Values of mean nearest-neighbour distance and surface energy for 8 films with (111) faces that contain gold are given below. They were computed with UPET 0.3.1 using PET-MAD-S 1.6.

| crystal | crystal structure | film | mean nearest-neighbour distance (Å) | surface energy (J/m²) |
|---|---|---|---|---|
| Cu3Au(111) | Cu3Au type | 8.6 Å | 2.5829 | 1.343 |
| Au(111) | fcc | 16.5 Å | 2.9280 | 0.827 |
| Ag3Au(111) | Cu3Au type | 7.0 Å | 2.9044 | 0.944 |
| In2Au(111) | antifluorite | 11.6 Å | 2.8321 | 0.622 |
| Au3Pd(111) | Cu3Au type | 7.0 Å | 2.8614 | 1.078 |
| CuAu3(111) | Cu3Au type | 4.6 Å | 2.7188 | 0.912 |
| Ga2Au(111) | antifluorite | 10.5 Å | 2.6130 | 0.755 |
| CdAu3(111) | Cu3Au type | 7.3 Å | 2.9481 | 0.766 |

Across the listed crystals, surface energy and mean nearest-neighbour distance vary without a clear connection. Surface energy: maximum 1.343 J/m² for Cu3Au(111), minimum 0.622 J/m² for In2Au(111).